### Crystals that contain aluminium: computed elastic constant C13, Young's modulus and transverse speed of sound

We calculated the elastic constant C13, Young's modulus and transverse speed of sound of 8 crystals that contain aluminium. The method was PET-MAD-S 1.6, and the program was UPET. The results are in the table.

| crystal | C13 (GPa) | Young's modulus (GPa) | transverse speed of sound (km/s) |
|---|---|---|---|
| ScAl2InN4 (R-3m) | 89.5 | 372 | 5.22 |
| Y2Sc2Al3N7 (R-3m) | 74.1 | 324 | 5.21 |
| AlGa2N3 (I-4m2) | 150.9 | 294 | 4.75 |
| Al6Ru (R-3) | 75.7 | 200 | 4.37 |
| AlIn2N3 (I-4m2) | 131.1 | 199 | 3.57 |
| Sc3AlIn2N6 (P3m1) | 114.5 | 141 | 3.37 |
| Li6Mg5Al (P3m1) | 11.5 | 37 | 3.30 |
| YAl2InN4 (P3m1) | 103.6 | 116 | 2.96 |

The highest Young's modulus belonged to ScAl2InN4. It came to 372 GPa. The lowest belonged to Li6Mg5Al, at 37 GPa. We saw a tendency in the table. Where the transverse speed of sound was higher, the Young's modulus was mostly higher too. An exception appeared with Li6Mg5Al. Its transverse speed of sound of 3.30 km/s exceeded the 2.96 km/s of YAl2InN4. Its Young's modulus of 37 GPa was nonetheless lower than that of YAl2InN4, which was 116 GPa. Among the crystals that contain scandium, 3 in all, the Young's modulus averaged 279 GPa. The remaining crystals averaged 169 GPa.